Calculated Young's modulus, volume per atom and transverse speed of sound of 16 crystals of space group P31m. Method PET-OMat-S, program UPET 0.3.1.

```
crystal	Young's modulus (GPa)	volume per atom (Å³)	transverse speed of sound (km/s)
Zn3Cd3TeSe3S2	52.2	26.4	1.977
Si5PbC6	359.1	11.6	5.524
Al2GaB3N6	328.5	8.5	5.756
Zn6Se5S	71.0	23.0	2.362
Cd6Te3SeS2	36.0	31.7	1.594
GaIn5As3P3	74.1	27.0	2.432
Hg3SeS2	40.8	28.3	1.439
Ga6P5N	133.8	19.1	3.566
Zn3Si2GeC3S3	181.8	14.7	4.122
Zn3Hg3TeSe3S2	51.7	26.7	1.755
AlGa2In3N6	194.8	13.7	3.577
Al2In3BSb3P3	81.7	26.1	2.647
ScIn5N6	141.0	15.8	2.965
ScAl2In3N6	178.6	13.9	3.623
Ga6Sb3As2P	76.9	26.4	2.467
Ga6PN5	227.7	13.0	4.093
```

Crystals with a higher Young's modulus mostly have a smaller volume per atom. GaIn5As3P3 and Zn3Cd3TeSe3S2 go against this. GaIn5As3P3 has the higher Young's modulus (74.1 GPa against 52.2 GPa) but a larger volume per atom (27.0 Å³ against 26.4 Å³). Ga6Sb3As2P and Zn6Se5S are a further exception: Ga6Sb3As2P has the higher Young's modulus (76.9 GPa against 71.0 GPa), yet its volume per atom is larger (26.4 Å³ against 23.0 Å³). Mean volume per atom: 14.0 Å³ for the 6 crystals that contain nitrogen, 24.2 Å³ for the rest. Of all entries, Cd6Te3SeS2 has the largest volume per atom and Al2GaB3N6 the smallest volume per atom, with 31.7 Å³ and 8.5 Å³.